For 14 crystals that contain nickel, PBEsol calculations in GPAW 26.7.0 yield the density and formation energy shown in the table. The formula alone sets the mean atomic mass, so this column is not a calculated result.

```
crystal,structure,density (g/cm³),mean atomic mass (u),formation energy (eV/atom)
NiAuSnBi,P3m1,11.7,145.8,-0.16
NiCu6Pt,P4/mmm,11.2,79.4,-0.05
LuNiPtSi2,I4mm,10.3,97.0,-0.83
Co2NiSn,Heusler,9.8,73.8,0.03
NiCu2Ag,P4mm,9.8,73.4,0.11
LiGaNi3Cu3,Amm2,8.2,55.4,-0.11
Zr2HfAl3Ni3,Amm2,7.4,68.7,-0.67
TiAlCoNi,Pmmm,6.5,48.1,-0.54
Ni3O4,Fd-3m,6.2,34.3,-0.84
Al2CoNi,P2/m,5.9,42.9,-0.32
CsNiF3,cubic perovskite,5.8,49.7,-2.08
Co2NiRuSi8,I4/mmm,5.2,41.9,-0.49
FeNi2S4,spinel,5.0,43.1,-0.50
ScAl3Ni2,P-3m1,4.7,40.5,-0.53
```

At 11.7 g/cm³, the density of NiAuSnBi is the highest in the set. ScAl3Ni2 has the lowest, 4.7 g/cm³. A higher mean atomic mass usually goes with a higher density in this set. The trend fails for FeNi2S4 against Ni3O4: FeNi2S4 leads in mean atomic mass (43.1 u against 34.3 u), but its density is lower (5.0 g/cm³ against 6.2 g/cm³). Although FeNi2S4 has heavier atoms than Ni3O4, it has the lower density. The volume per atom explains this fully: 14.168 Å³ for FeNi2S4 against 9.213 Å³ for Ni3O4. Density equals mean atomic mass over volume per atom, so the larger volume outweighs the heavier atoms. For the 3 crystals that contain copper, the density averages 9.7 g/cm³. The rest average 7.1 g/cm³. Calculations of this kind do not show whether all of these crystals can be made, and some of them exist only on paper.